# Table of density and minimum direct gap: crystals that contain zirconium

Calculations with vdW-DF3-opt1 in Quantum ESPRESSO 7.5 give the density and minimum direct gap of the 8 crystals that contain zirconium collected in the table. The mean atomic mass is not a result of the calculations. It follows directly from the chemical formula.

```
crystal     structure  mean atomic mass (u)  density (g/cm³)  minimum direct gap (eV)
MgZrN2           P3m1                    36             4.72                      2.9
Zr2PtS6         P-31m                    63             4.92                      1.2
SrZrO3           R-3c                    45             5.45                      3.7
ZrO2           P2_1/c                    41             5.83                      3.6
ZrZnN2           P3m1                    46             6.30                      2.6
ZrAl2Ru         F-43m                    62             6.48                      0.3
Ba3ZrSn2O9      P-3m1                    59             6.82                      2.8
ZrCdN2           P3m1                    58             6.97                      1.3
```

The minimum direct gap ranges from 0.3 eV for ZrAl2Ru to 3.7 eV for SrZrO3. By and large, the mean atomic mass falls as the minimum direct gap rises in this table, so that a larger minimum direct gap usually means a lower mean atomic mass. Compare SrZrO3 with MgZrN2. The minimum direct gap of SrZrO3 is 3.7 eV, that of MgZrN2 2.9 eV, and yet the mean atomic mass of SrZrO3 (45 u) is higher than that of MgZrN2 (36 u).